### Calculated band gap, mean nearest-neighbour distance and effective hole mass for crystals of four elements

This table lists band gap, mean nearest-neighbour distance and effective hole mass for 11 crystals of four elements, all calculated with r2SCAN in VASP 6.6.1.

| crystal | structure | band gap (eV) | mean nearest-neighbour distance (Å) | hole mass (mₑ) |
|---|---|---|---|---|
| LaYAl2O6 | R3 | 4.6 | 2.007 | 1.948 |
| ScAlGa2O6 | R3 | 4.4 | 1.926 | 2.056 |
| Zr2Si2SO7 | Cm | 3.3 | 1.747 | 1.577 |
| ZrHfGe2O6 | Amm2 | 2.8 | 1.940 | 0.804 |
| Cs3P2Br4Cl5 | P1 | 2.1 | 2.635 | 1.094 |
| Sr2SiCN4 | C2/m | 1.8 | 1.702 | 1.322 |
| ScCuSeS | Pmm2 | 1.4 | 2.382 | 1.165 |
| ZnPb3SeS3 | Pm | 1.2 | 2.561 | 0.627 |
| Mg2Ge2SbAs3 | C2 | 0.9 | 2.507 | 0.167 |
| TaPbNO2 | P4/mmm | 0.7 | 2.188 | 0.339 |
| Ag6SbPTe6 | R3m | 0.6 | 2.725 | 0.316 |

Crystals with a larger effective hole mass mostly have a smaller mean nearest-neighbour distance. It doesn't hold for Cs3P2Br4Cl5 compared with TaPbNO2. Its effective hole mass is larger (1.094 mₑ against 0.339 mₑ), yet its mean nearest-neighbour distance, at 2.635 Å, is larger than that of TaPbNO2, at 2.188 Å.

LaYAl2O6 and Sr2SiCN4 don't follow it either: LaYAl2O6 has the larger effective hole mass, 1.948 mₑ to 1.322 mₑ for Sr2SiCN4, but a mean nearest-neighbour distance of 2.007 Å, which is larger than the 1.702 Å of Sr2SiCN4. The range of mean nearest-neighbour distance runs from 1.702 Å for Sr2SiCN4 up to 2.725 Å for Ag6SbPTe6.